A survey of crystals of space group I-4 by calculated elastic constant C13, elastic constant C12 and mean nearest-neighbour distance

In what follows, 14 crystals of space group I-4 are compared by their elastic constant C13, elastic constant C12 and mean nearest-neighbour distance, all calculated with PET-OMAD-S in UPET.

```
crystal     C13 (GPa)  C12 (GPa)  mean nearest-neighbour distance (Å)
ZnBeGeSnP4         57         56                                 2.25
Ca2SiSnP4          38         53                                 2.42
Li3AgH8N4          15         17                                 1.31
In2CdS4            24         22                                 2.48
AlIn4SbAs4         42         36                                 2.57
SiGe5N8           162        159                                 1.81
VZn2InAs4          56         58                                 2.42
Li2SnPbTe4         20         19                                 2.79
InCdSbS4           16         26                                 2.51
CdCu2GeTe4         44         43                                 2.59
Si5SnN8           188        190                                 1.76
CaMgW2S8           35         48                                 2.30
ZrSi5N8           179        307                                 1.76
Li3TlH8N4          10         11                                 1.33
```

- As a rule, the elastic constant C13 tends to be higher where the elastic constant C12 is higher.
- Against this tendency, Ca2SiSnP4 has a higher elastic constant C12 than CdCu2GeTe4 (53 GPa against 43 GPa) but a lower elastic constant C13 (38 GPa against 44 GPa).
- At the top of the range in elastic constant C13 stands Si5SnN8 with 188 GPa, while Li3TlH8N4, with 10 GPa, sits at the bottom.
- The 4 crystals that contain silicon have a mean elastic constant C13 of 142 GPa, the others one of 32 GPa.